The following 11 point defects in crystals that contain phosphorus are listed with their change in volume per atom and distance to the site's neighbours, as calculated with PET-MAD-S 1.6 in the program UPET.

| crystal | crystal structure | defect | change in volume (%) | mean distance to neighbours (Å) |
|---|---|---|---|---|
| AlGaPN | Pmm2 | 12.5% Si | 4.60 | 2.396 |
| Ti2P | P-62m | Sb-doped, cell of 27 atoms | 2.97 | 2.747 |
| Al2GaBP4 | Pmm2 | Ge-doped, cell of 32 atoms | 2.82 | 2.398 |
| AlGa3PN3 | P3m1 | In-doped, cell of 32 atoms | 2.13 | 2.153 |
| GaP | zinc blende | 12.5% Ge | 1.98 | 2.376 |
| Nb2AsP | Cm | 16.7% Hf | 1.71 | 2.643 |
| GaInAsP | C222 | Sn-doped, −2.4% biaxial strain in the (110) plane, cell of 32 atoms | 1.15 | 2.568 |
| GaBAsP | R3m | Sn-doped, −1.2% biaxial strain in the (0001) plane, cell of 28 atoms | 0.96 | 2.446 |
| NaGe3P3 | Pmc2_1 | S-doped, cell of 28 atoms | 0.25 | 2.382 |
| B2PN | P3m1 | S-doped, cell of 48 atoms | 0.17 | 1.868 |
| Al4SbAsP2 | Pmm2 | Si-doped, cell of 32 atoms | 0.17 | 2.403 |

A similar distance to the site's neighbours does not guarantee a similar change in volume per atom. AlGaPN with 12.5% Si (2.396 Å) and Si-doped Al4SbAsP2 (2.403 Å) are close in distance to the site's neighbours, yet their change in volume per atom is 4.60 % and 0.17 %. There is no obvious connection here between the distance to the site's neighbours and the change in volume per atom. Taking the 6 crystals that contain gallium as a group, their mean change in volume per atom is 2.27 %. The remaining crystals average 1.05 %.